Crystals of space group Cm that contain selenium: bulk modulus and volume per atom

The values in the table come from Stillinger-Weber calculations in LAMMPS and give the bulk modulus and volume per atom of 9 crystals of space group Cm that contain selenium.

| crystal | bulk modulus (GPa) | volume per atom (Å³) |
|---|---|---|
| Cd6TeSe2S3 | 55 | 27.16 |
| ZnCd3Se4 | 57 | 26.38 |
| Zn4Te2SeS | 82 | 24.86 |
| Hg5Te3Se2 | 46 | 31.38 |
| Zn4Cd2Te2SeS3 | 72 | 24.65 |
| Zn3CdHg2Se3S3 | 69 | 23.71 |
| Cd8Te6SeS | 46 | 31.91 |
| Hg6TeSe2S3 | 57 | 27.38 |
| Zn3Cd3SeS5 | 70 | 22.77 |

Averaged over the 5 crystals that contain zinc, the bulk modulus is 70 GPa, compared with 51 GPa for the rest. Where the bulk modulus is higher, the volume per atom is mostly smaller. Compared with Zn3CdHg2Se3S3, Zn4Te2SeS has a higher bulk modulus, 82 GPa against 69 GPa, but a volume per atom that is larger, 24.86 Å³ against 23.71 Å³.

Calculations of this kind do not show whether all of these crystals can be made, and some of them exist only on paper.